This table holds calculated band gaps for 9 crystals of four elements, obtained with PBE0+D3(BJ)-ATM in the unnamed plane-wave code. All structures had first been relaxed with PBEsol. Unlike the other columns, the mean atomic mass was fixed by the formula alone.

| crystal | mean atomic mass (u) | band gap (eV) |
|---|---|---|
| V2AlGaSe8 (C2) | 69 | 1.6 |
| CaCdGeP2 (P6_3mc) | 57 | 1.2 |
| Y2ScInN4 (Cm) | 49 | 2.7 |
| YSc2In2N5 (C2/m) | 48 | 3.3 |
| YSc2In2N5 (Cm) | 48 | 3.3 |
| ScGa2InO6 (Cm) | 40 | 4.8 |
| AlGa2InO6 (Cm) | 38 | 4.3 |
| Mg4ZrGeO8 (I-4) | 28 | 5.6 |
| KMgScN2 (P-4m2) | 27 | 3.2 |

Where the band gap was larger, the mean atomic mass was usually lower. ScGa2InO6 and KMgScN2 went against this. ScGa2InO6 had the larger band gap, 4.8 eV against 3.2 eV, but its mean atomic mass, 40 u, was higher than the 27 u of KMgScN2.